**Crystals of space group P6_3/mmc: volume per atom and formation energy from calculations**

What you see in the table are the volume per atom and formation energy of 15 crystals of space group P6_3/mmc, calculated with PBEsol using VASP 6.6.1.

| crystal | volume per atom (Å³) | formation energy (eV/atom) |
|---|---|---|
| Ba2Mn2As2O | 23.39 | -0.9884 |
| YTi2N | 15.98 | -0.8677 |
| Hf2GaC | 15.89 | -0.8302 |
| Zr2GaC | 16.62 | -0.8016 |
| HfNi2Sb | 15.28 | -0.5840 |
| ScWC2 | 10.90 | -0.4531 |
| Ta4Al3C6 | 11.02 | -0.3854 |
| TiPdN2 | 10.17 | -0.3336 |
| Ta3CrC2 | 12.50 | -0.3265 |
| ZrZn3 | 15.71 | -0.3037 |
| Ga3Au | 17.82 | -0.0214 |
| MnAs | 18.73 | 0.1001 |
| CoCuPt | 12.68 | 0.1246 |
| FeMoSn | 15.29 | 0.1664 |
| ScNb2 | 18.68 | 0.2830 |

Of all the crystals here, Ba2Mn2As2O has the largest volume per atom, at 23.39 Å³, and TiPdN2 has the smallest, at 10.17 Å³. If you look for a relation between the volume per atom and the formation energy here, you won't find a clear one. Take Hf2GaC and ZrZn3, with volume per atom values of 15.89 Å³ and 15.71 Å³. Those are nearly the same, but the formation energy comes out as -0.8302 eV/atom for Hf2GaC and -0.3037 eV/atom for ZrZn3.